Crystals that contain lanthanum: Poisson's ratio and elastic constant C12

This table holds Poisson's ratio and elastic constant C12 of 13 crystals that contain lanthanum. None of it is measured. I calculated everything with MACE-MPA-0 in MACE 0.3.16. The mean atomic mass column comes straight from the formula.

| crystal | structure | mean atomic mass (u) | Poisson's ratio | C12 (GPa) |
|---|---|---|---|---|
| La3Mg | Cu3Au type | 110.3 | 0.24 | 17.34 |
| KLaHfO4 | P4/nmm | 60.1 | 0.28 | 22.08 |
| La3Sb2S | P-3m1 | 115.4 | 0.27 | 32.37 |
| Li2LaGa | Heusler | 55.6 | 0.28 | 34.07 |
| La3MgO | Pm-3m | 91.4 | 0.28 | 37.10 |
| LaLuBiP | R3m | 138.5 | 0.28 | 37.62 |
| La3PrCl4O4 | I4mm | 63.6 | 0.31 | 43.01 |
| La3Pd3As4 | I-43d | 103.6 | 0.39 | 58.18 |
| LaInRh2Pb | I4mm | 133.3 | 0.42 | 72.33 |
| LaCd2SbO6 | R-3 | 58.1 | 0.31 | 104.47 |
| LaSc2AlO6 | R32 | 35.2 | 0.33 | 137.00 |
| LaYAl2O6 | P-3m1 | 37.8 | 0.39 | 137.67 |
| La3Al2RuO9 | P4/mmm | 47.7 | 0.32 | 152.18 |

- Where the Poisson's ratio is higher, the elastic constant C12 is mostly higher as well.
- One exception: LaInRh2Pb has a higher Poisson's ratio than La3Al2RuO9, 0.42 against 0.32, but its elastic constant C12 is lower, 72.33 GPa against 152.18 GPa.
- The Poisson's ratio ranges from 0.24 for La3Mg to 0.42 for LaInRh2Pb.